**Computed effective hole mass and density across crystals of space group Pm**

The table below lists the effective hole mass and density of 12 crystals of space group Pm, all calculated with r2SCAN in VASP.

| crystal | hole mass (mₑ) | density (g/cm³) |
|---|---|---|
| KNaH2Se2 | 0.81 | 2.7 |
| Al3InSbAsP2 | 0.25 | 3.9 |
| Mn2Cu4SiGeS8 | 0.61 | 4.0 |
| Al5In3Sb3As2P3 | 0.21 | 4.3 |
| Zn5HgS6 | 0.45 | 4.9 |
| Ga4SbAsP2 | 0.19 | 4.9 |
| Ba4Ge2Te3Se4S | 0.58 | 5.0 |
| ScGaIn2N4 | 0.44 | 5.8 |
| YSc4In3N8 | 0.63 | 6.1 |
| MgHg3S4 | 0.23 | 6.2 |
| Fe2TeSe3 | 0.57 | 7.5 |
| La3In4BiO12 | 2.84 | 7.5 |

No clear relation between density and effective hole mass appears in this table.